Using LDA as implemented in GPAW 26.7.0, we computed the maximum atomic spin moment and degree of spin polarisation near the Fermi level of 6 crystals that contain zirconium, and the table shows them side by side. The structures themselves come from an earlier relaxation with rev-vdW-DF2. The mean atomic mass column is read off the formula, not computed in the runs.

| crystal | structure | max. spin moment of an atom (μB) | degree of spin polarisation (%) | mean atomic mass (u) |
|---|---|---|---|---|
| ZrVSnSe6 | P3m1 | 1.2 | 62 | 81.6 |
| ZrNbVS6 | P3m1 | 1.0 | 23 | 47.5 |
| ZrVMoS6 | P3m1 | 0.8 | 12 | 47.8 |
| ZrVSe2S2 | P-3m1 | 0.9 | 33 | 60.7 |
| ZrTiVS6 | P3m1 | 1.0 | 47 | 42.5 |
| ZrVPtSe6 | P3m1 | 1.3 | 62 | 90.1 |

At the top stands ZrVPtSe6, whose maximum atomic spin moment of 1.3 μB is the largest in the table. At the other end lies ZrVMoS6, at 0.8 μB. In most rows, maximum atomic spin moment and degree of spin polarisation near the Fermi level move together: a larger maximum atomic spin moment usually comes with a higher degree of spin polarisation near the Fermi level.

ZrNbVS6 and ZrVSe2S2 do not fit the pattern. The maximum atomic spin moment of ZrNbVS6, 1.0 μB, is larger than that of ZrVSe2S2, 0.9 μB, but its degree of spin polarisation near the Fermi level is lower: 23 % versus 33 %. Among the 3 crystals that contain selenium, the mean maximum atomic spin moment is 1.1 μB, compared with 0.9 μB among the others.